## The mean nearest-neighbour distance and band gap of crystals of space group R3m that contain selenium

Using SIESTA 5.4.2 with PBE, the mean nearest-neighbour distance and band gap were calculated for 10 crystals of space group R3m that contain selenium, and the table below gives the values.

```
crystal    mean nearest-neighbour distance (Å)  band gap (eV)
MgHgTeSe                                  2.73          0.351
HgCdSe2                                   2.71          0.000
KNbSe3                                    2.65          0.159
Mg4Te2SeS                                 2.63          1.655
GaAuSe2                                   2.52          0.000
Zn4Te2SeS                                 2.49          0.512
CdNiSe2                                   2.47          0.000
ZnCuSe2                                   2.46          0.000
Zn4SeS3                                   2.38          1.540
CoAuSe2                                   2.32          0.000
```

Taken on their own, the 3 crystals that contain sulfur give a mean band gap of 1.236 eV, against 0.073 eV for the rest. As far as this table shows, the band gap cannot be told from the mean nearest-neighbour distance.